Films with (010) faces: density of states near the Fermi level and surface energy

The 8 films with (010) faces in the table below were treated with PBEsol in the unnamed code, and their calculated density of states near the Fermi level and surface energy are listed.

| crystal | crystal structure | film | DOS within 0.2 eV of the Fermi level (states/eV per atom) | surface energy (J/m²) |
|---|---|---|---|---|
| Cu2SnTe3(010) | Imm2 | 12.9 Å | 0.090 | 0.35 |
| NiAs(010) | Cmc2_1 | 5.4 Å | 0.505 | 1.18 |
| HfTiNbN3(010) | Imm2 | 6.5 Å | 0.344 | 1.58 |
| NiPdSi2(010) | Pmn2_1 | 16.1 Å | 0.387 | 1.94 |
| Fe5Ni(010) | Cmmm | 3.9 Å | 1.167 | 2.71 |
| TiNbCN(010) | C2/m | 7.7 Å | 0.471 | 3.21 |
| Nb2Cr2CN(010) | P2_1/m | 6.1 Å | 0.738 | 3.32 |
| WMo(010) | Pmm2 | 20.0 Å | 0.643 | 3.33 |

Of the crystals considered, WMo(010) has the highest surface energy, at 3.33 J/m², whereas Cu2SnTe3(010), at 0.35 J/m², has the lowest. Broadly speaking, the surface energy follows the density of states near the Fermi level: where one is higher, the other is usually higher. NiAs(010) and NiPdSi2(010) depart from this pattern: with 0.505 states/eV per atom against 0.387 states/eV per atom, NiAs(010) has the higher density of states near the Fermi level, yet its surface energy of 1.18 J/m² is lower than the 1.94 J/m² found for NiPdSi2(010). A further exception is Fe5Ni(010): its density of states near the Fermi level of 1.167 states/eV per atom is higher than that of WMo(010) (0.643 states/eV per atom), yet its surface energy, 2.71 J/m², is lower than the 3.33 J/m² found for WMo(010).